## Elastic constant C12, longitudinal speed of sound and Young's modulus in crystals of two elements

This table holds elastic constant C12, longitudinal speed of sound and Young's modulus of 6 crystals of two elements. Each value is a PET-OMAD-S result from UPET 0.3.1.

| crystal | structure | C12 (GPa) | longitudinal speed of sound (km/s) | Young's modulus (GPa) |
|---|---|---|---|---|
| TcSi | P2_13 | 177 | 6.79 | 265.37 |
| TiC | rock salt | 144 | 9.84 | 396.63 |
| Cr2B | I4/mcm | 140 | 8.43 | 422.80 |
| ZrPd3 | Cu3Au type | 133 | 5.16 | 219.74 |
| AlAg8 | I4/mmm | 71 | 4.06 | 103.55 |
| BeH2 | P3_121 | 19 | 8.57 | 56.80 |

As a rule, where the elastic constant C12 is higher, the Young's modulus is higher too. The tendency does not always hold. For TcSi, the elastic constant C12 is higher than for Cr2B (177 GPa against 140 GPa), and still its Young's modulus is lower (265.37 GPa against 422.80 GPa).